Calculations with PBE+U in VASP gave the maximum atomic spin moment and band gap on the k-point mesh of the 15 crystals of four elements listed here. A gap below 0.1 eV counts as zero. The mean atomic mass was not a calculated result. It followed directly from the chemical formula.

```
crystal      structure  max. spin moment of an atom (μB)  mean atomic mass (u)  gap on the k-point mesh (eV)
KNb3Mn2O10      P4/mmm                              4.68                 36.73                           0.9
Cr2HgP2O8         Fddd                              3.69                 38.04                           1.6
Cs4K2Mn2O7      P2_1/c                              3.11                 55.45                           0.0
Rb6NiGe2O8         P-1                              1.74                 49.69                           2.3
NaNiAgO2        Cmc2_1                              0.00                 44.31                           0.6
RbLi7Co2O6        C2/m                              2.57                 21.74                           2.4
LiTi2Cr6O13        R-3                              3.10                 28.30                           0.0
Ca4GdB3O10          Cm                              6.84                 28.33                           4.4
La3GdBr4O4        P4mm                              6.84                 79.80                           4.0
GaCoAg2F7         Imma                              2.79                 43.40                           1.5
NaTiFeO4          Pnma                              4.28                 27.24                           2.4
Cr2In6SnO8        Immm                              3.71                 61.15                           0.0
Li2VFeF7          Imm2                              3.78                 23.06                           2.1
CrTeO3F         P2_1/c                              2.93                 41.10                           2.5
Ba2NiB6O12         R-3                              1.82                 28.10                           4.8
```

Sorting the crystals by band gap on the k-point mesh left their values of maximum atomic spin moment without any clear pattern. Divided into the 3 crystals that contain nickel and the remaining ones, the table gave mean values of maximum atomic spin moment of 1.19 μB and 4.03 μB.